## A table of outward shift of the neighbours, maximum shift of a host atom and defect formation energy for point defects in crystals that contain nitrogen

For 20 point defects in crystals that contain nitrogen, the following table gives the outward shift of the neighbours, maximum shift of a host atom and defect formation energy as calculated with SevenNet-l3i5 in SevenNet.

```
crystal     crystal structure                                                                   defect  mean outward shift of neighbours (Å)  max. shift of a host atom (Å)  defect formation energy (eV)
Al2GaN3                    Cm                               Al vacancy (site 4 of 4), cell of 35 atoms                                   0.2                          0.329                           9.6
AlGa2PN2                   Cm                         P-on-Al antisite (3-fold site), cell of 24 atoms                                   0.2                          0.836                           2.7
Sc2InN3                P2_1/m                                             In vacancy, cell of 23 atoms                                   0.1                          0.138                           3.3
TaNb2N3                 P-6m2   Nb vacancy, +1.5% biaxial strain in the (0001) plane, cell of 23 atoms                                   0.1                          0.116                           3.3
NbN                   WC type                                             Nb vacancy, cell of 35 atoms                                   0.1                          0.134                           3.9
Mg3NF3                  Pm-3m                                              F vacancy, cell of 27 atoms                                   0.1                          0.080                           5.8
HfMoCN                   P3m1                                             Hf vacancy, cell of 35 atoms                                   0.1                          0.107                           2.3
GaAl3N4                 Pm-3m                                             Ga vacancy, cell of 31 atoms                                   0.1                          0.082                           4.2
Sc4AlIn2N7                R3m                        In-on-Sc antisite (site 2 of 4), cell of 42 atoms                                   0.0                          0.059                           4.8
Hf4C3N                  Pm-3m                                        N-on-C antisite, cell of 32 atoms                                   0.0                          0.024                          −1.7
ZrTiInN                 P-6m2                     In vacancy (next to 6 In and 6 Ti), cell of 31 atoms                                   0.0                          0.020                           1.9
Ti2AlN               P6_3/mmc                                       N-on-Al antisite, cell of 32 atoms                                   0.0                          0.067                           1.8
CrW2MoN4                   Cm                       N vacancy (next to 3 Cr and 3 W), cell of 23 atoms                                   0.0                          0.133                           1.4
ZnSiN2                   P3m1  Zn vacancy, −0.75% biaxial strain in the (0001) plane, cell of 35 atoms                                   0.0                          0.140                           2.9
HfMoN2                  P-6m2                                              N vacancy, cell of 35 atoms                                  −0.1                          0.114                           2.3
Sc4AlN5                  R-3m                        Al-on-Sc antisite (site 1 of 2), cell of 40 atoms                                  −0.1                          0.073                           2.1
AlGa3PN3                 P3m1                                N vacancy (site 3 of 3), cell of 31 atoms                                  −0.2                          0.364                           2.9
Al2GaIn3N6               P3m1                        Al-on-In antisite (site 2 of 3), cell of 36 atoms                                  −0.2                          0.230                          −3.2
In2AsN                    R3m                                             As vacancy, cell of 51 atoms                                  −0.3                          0.537                           0.1
ZnN6                       C2                                N vacancy (site 8 of 8), cell of 41 atoms                                  −0.5                          1.175                          −0.9
```

As a rule of thumb, the outward shift of the neighbours tends to be larger where the defect formation energy is higher. There are exceptions. Not every crystal fits, though. The In-on-Sc antisite in Sc4AlIn2N7 has a higher defect formation energy than the P-on-Al antisite in AlGa2PN2 (4.8 eV against 2.7 eV), yet a smaller outward shift of the neighbours (0.0 Å against 0.2 Å). The defect formation energy ranges from −3.2 eV for the Al-on-In antisite in Al2GaIn3N6 up to 9.6 eV for the Al vacancy in Al2GaN3. We treat the defects as neutral, with energies given for exchange of atoms with the pure elements.